## Computed values of formation energy and volume per atom for crystals of space group Pnma that contain germanium

I used VASP with PBE to calculate the formation energy and volume per atom of 15 crystals of space group Pnma that contain germanium. The table collects the results. No calculation was needed for the mean atomic mass, since the formula fixes it.

```
crystal     formation energy (eV/atom)  volume per atom (Å³)  mean atomic mass (u)
LiNbGeO5                        -2.265                  12.6                  31.6
VNiGe                           -0.334                  13.1                  60.8
ZrMnGe                          -0.587                  16.7                  72.9
NbNiGe                          -0.498                  14.5                  74.7
NbGe2                           -0.252                  17.3                  79.4
MnPd3Ge2                        -0.405                  15.2                  86.6
HoCo2Ge                         -0.389                  15.6                  88.9
NdNiGe                          -0.701                  19.2                  91.9
LuNiGe                          -0.812                  16.9                 102.1
TaNiGe                          -0.424                  14.3                 104.1
Pr3NiGe2                        -0.707                  25.2                 104.4
MnIrGe                          -0.222                  15.1                 106.6
Dy3FeGe2                        -0.627                  22.3                 114.8
Nd2FeHgGe2                      -0.513                  22.0                 115.0
Er3NiGe2                        -0.799                  21.7                 117.6
```

The volume per atom of Pr3NiGe2, 25.2 Å³, is the largest in the table, and that of LiNbGeO5, 12.6 Å³, is the smallest. In most pairs of crystals, the one with the higher mean atomic mass also has the larger volume per atom. One deviation concerns TaNiGe and ZrMnGe: with 104.1 u against 72.9 u, TaNiGe has the higher mean atomic mass, yet its volume per atom, 14.3 Å³, is smaller than the 16.7 Å³ of ZrMnGe. Compared with NbGe2, MnIrGe is also out of line. Its mean atomic mass is higher (106.6 u against 79.4 u), whereas its volume per atom is smaller (15.1 Å³ against 17.3 Å³). The 3 crystals that contain niobium have a mean volume per atom of 14.8 Å³, the others one of 18.1 Å³. The volume per atom shows no steady trend as the changing element moves down its group (VNiGe 13.1 Å³, NbNiGe 14.5 Å³, TaNiGe 14.3 Å³). In mean atomic mass, TaNiGe and Pr3NiGe2 are almost equal, at 104.1 u and 104.4 u. In volume per atom they are not, at 14.3 Å³ and 25.2 Å³.